The table lists the elastic constant C12 and elastic constant C33 of 8 crystals that contain calcium, calculated with MACE-MPA-0 in MACE.

<table>
<tr><th>crystal</th><th>C12 (GPa)</th><th>C33 (GPa)</th></tr>
<tr><td>CaIn2Se4 (I-42m)</td><td>31</td><td>26.88</td></tr>
<tr><td>Ca2MgGe2Pb (P-4m2)</td><td>39</td><td>74.87</td></tr>
<tr><td>CaPbSb4O12 (P-31m)</td><td>96</td><td>103.64</td></tr>
<tr><td>CaPbO2 (P-6m2)</td><td>91</td><td>222.61</td></tr>
<tr><td>Ba2CaTa3O9 (P4/mmm)</td><td>100</td><td>321.54</td></tr>
<tr><td>CaZn5O6 (P3m1)</td><td>92</td><td>176.30</td></tr>
<tr><td>CaMg4Ta (P-6m2)</td><td>27</td><td>49.87</td></tr>
<tr><td>Ca6GaN5 (P6_3/mcm)</td><td>59</td><td>157.06</td></tr>
</table>

On the whole, the elastic constant C33 rises with the elastic constant C12. For CaPbSb4O12 and CaPbO2 the order is different: CaPbSb4O12 has the higher elastic constant C12 (96 GPa versus 91 GPa), while its elastic constant C33 (103.64 GPa) is lower than that of CaPbO2 (222.61 GPa). The highest elastic constant C12 belongs to Ba2CaTa3O9 and the lowest elastic constant C12 to CaMg4Ta.